### Calculated density and lattice parameter a of crystals of the Cu3Au type that contain cadmium

The table lists the density and lattice parameter a of 10 crystals of the Cu3Au type that contain cadmium, calculated with PET-OMat-S in UPET. The mean atomic mass is not calculated but follows from the formula.

| crystal | density (g/cm³) | a (Å) | mean atomic mass (u) |
|---|---|---|---|
| CdPt3 | 17.577 | 4.0394 | 174.4 |
| Cd3Ni | 9.030 | 4.1757 | 99.0 |
| CdAu3 | 15.758 | 4.2005 | 175.8 |
| Cd3Mo | 9.437 | 4.2400 | 108.3 |
| Cd3Pd | 9.529 | 4.2601 | 110.9 |
| TaCd3 | 10.802 | 4.3028 | 129.5 |
| NbCd3 | 8.887 | 4.3155 | 107.5 |
| ZrCd3 | 8.212 | 4.4250 | 107.1 |
| Zr3Cd | 7.245 | 4.4562 | 96.5 |
| InCd3 | 7.747 | 4.5931 | 113.0 |

The highest density belongs to CdPt3 (17.577 g/cm³), the lowest density to Zr3Cd (7.245 g/cm³). Where the density is higher, the lattice parameter a is mostly smaller. TaCd3 is an exception: its density is higher than that of Cd3Ni (10.802 g/cm³ against 9.030 g/cm³), yet its lattice parameter a is larger (4.3028 Å against 4.1757 Å).